I ran HSE06 calculations in the unnamed plane-wave code for 8 crystals of space group P2_1/c. The table gives their minimum direct gaps. The geometries come from an earlier relaxation with r2SCAN+rVV10. That is not the method behind the values here. The mean atomic mass column comes straight from the formula, not from any calculation.

| crystal | minimum direct gap (eV) | mean atomic mass (u) |
|---|---|---|
| SiHCl2 | 5.78 | 25.00 |
| PbHCl2 | 2.02 | 69.78 |
| ZnH6C2 | 5.68 | 10.61 |
| ZnGe2H6 | 3.64 | 24.08 |
| SnHCl2 | 4.36 | 47.65 |
| HCCl2 | 6.80 | 20.98 |
| PdN2O6 | 3.55 | 25.60 |
| ZnPb2H6 | 2.26 | 53.98 |

The minimum direct gap of HCCl2 is the largest here, 6.80 eV. The minimum direct gap of PbHCl2 is the smallest, 2.02 eV. Crystals with a higher mean atomic mass mostly have a smaller minimum direct gap. It is a tendency, not a strict rule. Compare SiHCl2 with ZnH6C2. SiHCl2 has the higher mean atomic mass of the two, 25.00 u against 10.61 u. Its minimum direct gap is still larger, 5.78 eV against 5.68 eV.